## Density and Young's modulus of crystals of space group P2/m

Here the density and Young's modulus of 11 crystals of space group P2/m are shown. Each value was calculated in MACE 0.3.16, with MACE-MPA-0+D3(BJ) as the method.

| crystal | density (g/cm³) | Young's modulus (GPa) |
|---|---|---|
| MgZnCl4 | 2.93 | 29.11 |
| TiSi3O8 | 4.23 | 452.92 |
| MgZnI4 | 5.09 | 27.00 |
| As4Te4SeS | 5.78 | 22.20 |
| ScSbTe3 | 5.98 | 44.02 |
| HfSnSe2S2 | 6.06 | 54.62 |
| HfPtS4 | 6.97 | 59.86 |
| LiInBi4Sb4Te14 | 7.04 | 46.86 |
| BiSbTe2Se | 7.10 | 45.84 |
| BiSbTe3 | 7.22 | 46.68 |
| Bi4Te3S3 | 7.28 | 43.70 |

The density does not follow the Young's modulus in any clear way for the crystals listed here. The Young's modulus ranges from 22.20 GPa for As4Te4SeS to 452.92 GPa for TiSi3O8.